Computed density of states near the Fermi level and product of resistivity and mean free path for crystals of space group Immm

The following table holds density of states near the Fermi level and product of resistivity and mean free path of 10 crystals of space group Immm, as computed with PBEsol in VASP.

| crystal | DOS within 0.2 eV of the Fermi level (states/eV per atom) | resistivity × mean free path (×10⁻¹⁶ Ω m²) |
|---|---|---|
| AlCo2Ir | 1.046 | 8.918 |
| AlCo2Rh | 1.024 | 8.632 |
| VNi2 | 0.852 | 6.649 |
| Nb2CoSi2 | 0.626 | 13.445 |
| VMo3 | 0.504 | 7.428 |
| Hf2AlSi2 | 0.403 | 15.364 |
| Nb2PtSi2 | 0.353 | 18.809 |
| Ti3CN2 | 0.353 | 7.944 |
| TaNb2C3 | 0.328 | 7.869 |
| Ta2NbC3 | 0.313 | 7.875 |

- We find no clear link between the density of states near the Fermi level and the product of resistivity and mean free path for these crystals.
- The 3 crystals that contain cobalt have a mean density of states near the Fermi level of 0.899 states/eV per atom. The others average 0.444 states/eV per atom.
- Among these crystals, AlCo2Ir shows the highest density of states near the Fermi level (1.046 states/eV per atom), while Ta2NbC3 shows the lowest (0.313 states/eV per atom).